The table below lists the calculated density and transverse speed of sound of 8 crystals of space group P4/nmm. All values were obtained with PET-OMAD-S in UPET 0.3.1.

| crystal | density (g/cm³) | transverse speed of sound (km/s) |
|---|---|---|
| HfTiC2 | 9.296 | 4.2 |
| HfNbC2 | 10.574 | 3.9 |
| TaVN | 12.010 | 3.6 |
| GaInN2 | 7.916 | 3.3 |
| LiBe2Ge2 | 3.982 | 3.1 |
| KMgP | 2.132 | 3.1 |
| SrClF | 4.091 | 2.5 |
| PbIF | 7.392 | 1.1 |

The values of the density span from 2.132 g/cm³, found for KMgP, to 12.010 g/cm³, found for TaVN. As a rule, though not without exceptions, a higher density goes along with a higher transverse speed of sound in this set. An exception is PbIF: its density is higher than that of KMgP (7.392 g/cm³ against 2.132 g/cm³), yet its transverse speed of sound is lower (1.1 km/s against 3.1 km/s).